Below are the substitution energy and density of states near the Fermi level of 14 cobalt-doped crystals, all calculated in VASP at the r2SCAN level.

```
crystal   crystal structure                      defect  substitution energy (eV)  DOS within 0.4 eV of the Fermi level (states/eV per atom)
WN                  WC type  Co-doped, cell of 36 atoms                    -1.175                                                       0.44
NiPdSi2              Pmn2_1  Co-doped, cell of 32 atoms                    -0.168                                                       0.28
In2Pt          antifluorite  Co-doped, cell of 24 atoms                     2.206                                                       0.43
AlFe3                 Fm-3m  Co-doped, cell of 32 atoms                    -0.155                                                       0.76
Ni2Si3             P6_3/mmc  Co-doped, cell of 30 atoms                     0.106                                                       0.28
VIr3             Cu3Au type  Co-doped, cell of 32 atoms                     0.754                                                       0.58
YRh2Si2              I4/mmm  Co-doped, cell of 25 atoms                     1.152                                                       0.42
LaRu4P12               Im-3  Co-doped, cell of 34 atoms                     0.217                                                       0.17
Ir3Mo              P6_3/mmc  Co-doped, cell of 24 atoms                     0.723                                                       0.64
Mn3Al10            P6_3/mmc  Co-doped, cell of 26 atoms                    -0.443                                                       0.38
AlIr              CsCl type  Co-doped, cell of 32 atoms                     0.566                                                       0.17
FeNi                 P4/mmm  Co-doped, cell of 32 atoms                    -0.032                                                       0.60
Al3NiPt                P3m1  Co-doped, cell of 30 atoms                     1.710                                                       0.25
MnRu2Sb             Heusler  Co-doped, cell of 32 atoms                     1.092                                                       0.57
```

Here density of states near the Fermi level and substitution energy vary without a clear connection.